Table of defect formation energy and maximum gap near the Fermi level for point defects in crystals that contain vanadium

This table lists the defect formation energy and maximum gap near the Fermi level of 8 point defects in crystals that contain vanadium, calculated with r2SCAN in VASP.

| crystal | crystal structure | defect | defect formation energy (eV) | max. gap near the Fermi level (eV) |
|---|---|---|---|---|
| VCu3Se4 | P-43m | Cu vacancy, cell of 31 atoms | 1.08 | 0.973 |
| RbVBr3 | P6_3/mmc | V vacancy, cell of 29 atoms | 1.36 | 1.124 |
| CsVBr3 | P6_3/mmc | V vacancy, cell of 29 atoms | 1.52 | 1.222 |
| Ca2VO3 | C2/m | O vacancy (next to 3 Ca and 3 V), cell of 47 atoms | 6.43 | 1.441 |
| YV2InO8 | I-4 | V vacancy (site 1 of 2), cell of 23 atoms | 15.53 | 1.604 |
| NbVO5 | Cm | O vacancy (next to 1 Nb and 2 V), cell of 27 atoms | 2.32 | 1.621 |
| MgV2O6 | C2/m | O vacancy (3-fold site), cell of 26 atoms | 4.47 | 2.390 |
| LuVO4 | I4_1/amd | Lu vacancy, cell of 35 atoms | 16.65 | 2.875 |

Crystals with a higher defect formation energy tend to have a larger maximum gap near the Fermi level as well. Compare the O vacancy in Ca2VO3 with the O vacancy in NbVO5. Although the defect formation energy of the O vacancy in Ca2VO3 is higher (6.43 eV against 2.32 eV), its maximum gap near the Fermi level is smaller, at 1.441 eV against 1.621 eV. A further case is the V vacancy in YV2InO8 compared with the O vacancy in MgV2O6. With 15.53 eV against 4.47 eV, the defect formation energy of the V vacancy in YV2InO8 is higher, yet its maximum gap near the Fermi level is smaller: 1.604 eV for the V vacancy in YV2InO8 and 2.390 eV for the O vacancy in MgV2O6. On average, the defect formation energy is 9.08 eV for the 5 crystals that contain oxygen and 1.32 eV for the rest. The defect formation energy ranges from 1.08 eV for the Cu vacancy in VCu3Se4 up to 16.65 eV for the Lu vacancy in LuVO4.